I calculated the change in volume per atom, substitution energy and distance to the site's neighbours of 14 phosphorus-doped crystals with PBEsol, using VASP 6.6.1, and collected the results in the following table.

```
crystal,crystal structure,defect,change in volume (%),substitution energy (eV),mean distance to neighbours (Å)
AlGa4Sb5,Cm,"P-doped, cell of 30 atoms",-2.4,-0.35,2.4143
Si9Ge,Imm2,"P-doped, cell of 30 atoms",-0.9,0.23,2.3347
Ga4As3N,P-43m,"P-doped, cell of 32 atoms",-0.8,-0.26,2.3539
WSiC2,P3m1,"P-doped, cell of 32 atoms",3.1,0.75,2.2046
Si7Ge,R3m,"P-doped, cell of 32 atoms",-1.1,0.10,2.3439
Ga3AlN4,P3m1,"P-doped, cell of 32 atoms",4.3,3.16,2.1815
Cu2O,P4_2/nnm,"P-doped, +0.8% biaxial strain in the (001) plane, cell of 24 atoms",5.6,2.40,2.1274
ScS,rock salt,"P-doped, cell of 32 atoms",0.4,0.52,2.5506
Ta3Nb3B4C2,P-3m1,"P-doped, cell of 36 atoms",2.5,0.64,2.4446
SnO2,rutile,"P-doped, +2% biaxial strain in the (001) plane, cell of 24 atoms",2.9,6.07,2.3920
BaRh2As2,I4/mmm,"P-doped, cell of 25 atoms",-0.7,-0.50,2.3119
Al3InC3,P-6m2,"P-doped, cell of 28 atoms",3.4,-1.67,2.3293
Al2SiO5,Pnma,"P-doped, cell of 32 atoms",4.9,8.40,2.1056
SnSiO4,P2_1,"P-doped, cell of 24 atoms",6.9,4.84,2.2243
```

P-doped SnSiO4 came out with the largest change in volume per atom, 6.9 %, and P-doped AlGa4Sb5 with the smallest change in volume per atom, -2.4 %. I found that a larger change in volume per atom usually went together with a smaller distance to the site's neighbours.

P-doped ScS and P-doped Si7Ge went against this. With 0.4 %, P-doped ScS had a larger change in volume per atom than P-doped Si7Ge, which had -1.1 %. Even so, the distance to the site's neighbours of P-doped ScS, 2.5506 Å, was larger than that of P-doped Si7Ge, 2.3439 Å. The mean change in volume per atom was 5.1 % for the 4 crystals that contain oxygen and 0.8 % for the remaining ones. Each defect was neutral, and its energy was calculated for atoms exchanged with the pure elements.